For 11 crystals that contain mercury, the band gaps were calculated with GLLB-SC, using GPAW. The results are given in the table below. The calculations were performed on crystal structures previously relaxed with PBE+D3(BJ). The mean atomic mass column follows from the chemical formula and does not depend on the calculations.

```
crystal       structure  mean atomic mass (u)  band gap (eV)
MgHgS10            C2/m                    45          0.691
CdHg3Br8           Pmm2                   113          2.866
CdHg3I8            Pmm2                   144          2.197
CdHgI4             C2/m                   137          1.883
Cd3HgBr3Cl5          Cm                    80          4.084
Zr2CdHgP3Cl3         Cm                    69          0.935
Zr2Hg2P3Cl3        C2/m                    78          0.441
Hg3B2O6            R-3c                    65          4.060
CdHg3I3Br5         Pmm2                   125          2.290
HgPb2I6            P3m1                   153          1.926
CdHgI2Br2         P-4m2                   121          2.232
```

The band gap ranges from 0.441 eV for Zr2Hg2P3Cl3 to 4.084 eV for Cd3HgBr3Cl5. There is no clear connection between the band gap and the mean atomic mass of these crystals. The mean band gap is 2.868 eV for the 4 crystals that contain bromine, and 1.733 eV for all the others.